Calculated density, formation energy and mean nearest-neighbour distance of crystals of space group Pmn2_1

For 9 crystals of space group Pmn2_1, I calculated the density, formation energy and mean nearest-neighbour distance with PBEsol as implemented in GPAW. The results are collected in the following table.

| crystal | density (g/cm³) | formation energy (eV/atom) | mean nearest-neighbour distance (Å) |
|---|---|---|---|
| Zn3MoN4 | 6.06 | −0.269 | 1.9151 |
| CoCuSi2 | 6.08 | −0.285 | 2.2757 |
| GaCd2AgS4 | 4.81 | −0.579 | 2.3792 |
| TiNiSi2 | 5.30 | −0.627 | 2.4019 |
| AuRuGe2 | 11.37 | −0.124 | 2.4783 |
| TiMoSi2 | 5.83 | −0.588 | 2.5033 |
| Nb2AsP | 7.42 | −0.930 | 2.5359 |
| Ga4CuAu | 9.13 | −0.142 | 2.5783 |
| TaBiTe4 | 8.11 | −0.165 | 2.8113 |

Of the crystals in the table, AuRuGe2 has the highest formation energy (−0.124 eV/atom) and Nb2AsP the lowest (−0.930 eV/atom). Crystals with a higher density tend to have a higher formation energy as well, although the trend is not without exceptions. For Nb2AsP and GaCd2AgS4, the trend is reversed: Nb2AsP has the higher density of the two (7.42 g/cm³ and 4.81 g/cm³), but the formation energy of Nb2AsP (−0.930 eV/atom) is lower than that of GaCd2AgS4 (−0.579 eV/atom).